Computed elastic constant C12, elastic constant C33, longitudinal speed of sound and elastic constant C13 in crystals that contain tin

The following 9 crystals that contain tin are listed with their elastic constant C12, elastic constant C33, longitudinal speed of sound and elastic constant C13, as calculated with PBEsol in the unnamed program.

| crystal | structure | C12 (GPa) | C33 (GPa) | longitudinal speed of sound (km/s) | C13 (GPa) |
|---|---|---|---|---|---|
| SnPb6S7 | R-3m | 31 | 86 | 3.7 | 46.44 |
| ZnSnAsP | R3m | 45 | 114 | 4.5 | 28.91 |
| CuAgSn2 | P-3m1 | 73 | 136 | 3.8 | 56.35 |
| SiGeSn2O8 | I-4m2 | 74 | 423 | 7.2 | 138.50 |
| CuPdSn2 | P-3m1 | 98 | 171 | 4.1 | 80.59 |
| La2SnPbO6 | R-3 | 104 | 117 | 4.5 | 42.90 |
| Nb4Sn3 | I4/mmm | 116 | 231 | 5.3 | 105.95 |
| AgPdSn | I4/mmm | 121 | 151 | 4.0 | 99.26 |
| AgAuPd2Sn2 | P-3m1 | 130 | 204 | 3.7 | 90.42 |

There is a tendency for a higher elastic constant C33 to go with a higher elastic constant C13. One counterexample is ZnSnAsP, whose elastic constant C33 of 114 GPa is higher than that of SnPb6S7 (86 GPa), although its elastic constant C13, 28.91 GPa, is lower than the 46.44 GPa of SnPb6S7. The elastic constant C13 ranges from 28.91 GPa for ZnSnAsP to 138.50 GPa for SiGeSn2O8.